Listed here are 12 crystals that contain palladium together with their bulk modulus and volume per atom. All values were obtained from PBE calculations carried out in the unnamed plane-wave code. Calculations with PBE generally give slightly larger volumes than measurement, and hence slightly lower densities.

```
crystal,bulk modulus (GPa),volume per atom (Å³)
Pd2BiAs (P-6m2),102,20.63
Pd2SnBi (P-6m2),94,21.98
KPd2As2 (P4/mmm),41,21.04
Zn4Ni2PdPt (Pmmm),151,13.35
PdSe2 (Pa-3),84,20.52
PdPt5Si3 (C2),198,15.77
Mn2ZnPd (P4/mmm),106,14.67
LaPd3 (Cu3Au type),109,18.93
CsKPdBr4 (Pmmm),9,40.43
FePd3 (Pmmm),168,14.69
Pd2Si (antifluorite),159,15.67
TiPd3 (Cu3Au type),180,15.12
```

Among these crystals, CsKPdBr4 shows the largest volume per atom (40.43 Å³), while Zn4Ni2PdPt shows the smallest (13.35 Å³). There is a general tendency for the volume per atom to be smaller when the bulk modulus is higher. Compared with Zn4Ni2PdPt, PdPt5Si3 has a higher bulk modulus (198 GPa versus 151 GPa) but a larger volume per atom (15.77 Å³ versus 13.35 Å³), contrary to the general pattern.